The transverse speed of sound and band gap of 16 crystals that contain cadmium were computed in VASP 6.6.1 at the LDA level and are listed here.

\begin{tabular}{lrrr}
\hline
crystal & structure & transverse speed of sound (km/s) & band gap (eV) \\
\hline
CdO & rock salt & 2.49 & 0.0 \\
LiCdN & half-Heusler & 2.30 & 0.0 \\
ZnCdSe2 & P-4m2 & 1.96 & 0.7 \\
ZnCdO2 & P3m1 & 1.95 & 0.0 \\
CdAg & P4/mmm & 1.50 & 0.0 \\
Cd4Te2SeS & Pmm2 & 1.64 & 0.4 \\
ScCd & CsCl type & 2.43 & 0.0 \\
ZnCd2Hg3Te6 & Cm & 1.49 & 0.0 \\
Cd2SeS & R3m & 1.77 & 0.5 \\
HgCdTe2 & P-4m2 & 1.45 & 0.0 \\
Cd2Si & antifluorite & 1.60 & 0.0 \\
Cd2C & antifluorite & 2.26 & 0.0 \\
CdS & wurtzite & 1.90 & 1.0 \\
Cd3HgTe4 & P-43m & 1.51 & 0.2 \\
Cd3Te2Se & I-4m2 & 1.61 & 0.4 \\
ZnCdSn2O6 & R3 & 2.64 & 1.3 \\
\hline
\end{tabular}

At 2.64 km/s, the transverse speed of sound of ZnCdSn2O6 is the highest in the set, and at 1.45 km/s, that of HgCdTe2 is the lowest. The transverse speed of sound and the band gap vary here without an evident connection.